Listed below are the volume per atom, maximum atomic spin moment and formation energy of 13 crystals of space group C2/c, as obtained from calculations at the PBE+U level with VASP. Calculations of this kind do not establish whether all of these crystals can be made, and some of them exist only on paper.

```
crystal     volume per atom (Å³)  max. spin moment of an atom (μB)  formation energy (eV/atom)
VPO4F                       12.3                              1.04                       -2.71
Li2V3WO8                    11.3                              1.86                       -2.43
MgVF5                       12.9                              1.90                       -3.47
LiVTl2F6                    15.5                              1.90                       -2.77
CaNiF5                      14.3                              2.33                       -2.93
Cr2TlPbF9                   15.1                              2.91                       -2.81
MnCoBi2O6                   12.3                              3.31                       -1.64
Rb2Zn2FeO4                  16.5                              3.69                       -1.58
LiFe3F7                     12.5                              3.79                       -2.60
MnPbF5                      17.2                              3.84                       -2.77
Ta2Mn2FeO8                  12.1                              4.58                       -2.69
Mn2S3O8                     16.7                              4.65                       -1.77
MnFeF5                      13.7                              4.65                       -2.79
```

Within this set, the maximum atomic spin moment offers no reliable guide to the formation energy. The mean formation energy is -2.86 eV/atom for the 8 entries that contain fluorine and -2.02 eV/atom for all other entries.